## Elastic constant C13 and volume per atom of crystals that contain selenium

The elastic constant C13 and volume per atom shown below for 17 crystals that contain selenium were calculated with PBE+D3(BJ), with every run done in VASP.

```
crystal   structure  C13 (GPa)  volume per atom (Å³)
ReSeS         P-3m1       41.0                  18.0
SbAsSe3         R3m       25.8                  24.2
Bi2TeSeS        R3m       25.4                  29.0
HgSe         P3_221       24.1                  25.9
Ti2Te3Se       P3m1       23.2                  24.8
NbWTeSe3       P3m1       14.9                  21.6
In4SeS3        P3m1       13.2                  27.1
WSe2       P6_3/mmc       13.1                  19.9
GaInTeSe      P-3m1       12.2                  29.6
WMoSe2S2      P-6m2       12.1                  18.5
ZrSnSe4       P-3m1       12.0                  25.0
WSeS          P-6m2       11.8                  18.6
Mo2SeS3        P3m1       11.7                  17.8
GaSe          P-6m2       11.3                  24.4
GaSe       P6_3/mmc       10.2                  24.5
TaWSe2S2      P-6m2        9.8                  19.3
Hf3SeS5          R3        8.4                  22.0
```

- Across the table, the elastic constant C13 does not follow the volume per atom in any obvious way.
- The elastic constant C13 ranges from 8.4 GPa for Hf3SeS5 to 41.0 GPa for ReSeS.
- Although the volume per atom of ReSeS (18.0 Å³) is close to that of Mo2SeS3 (17.8 Å³), their elastic constant C13 differs clearly, at 41.0 GPa and 11.7 GPa.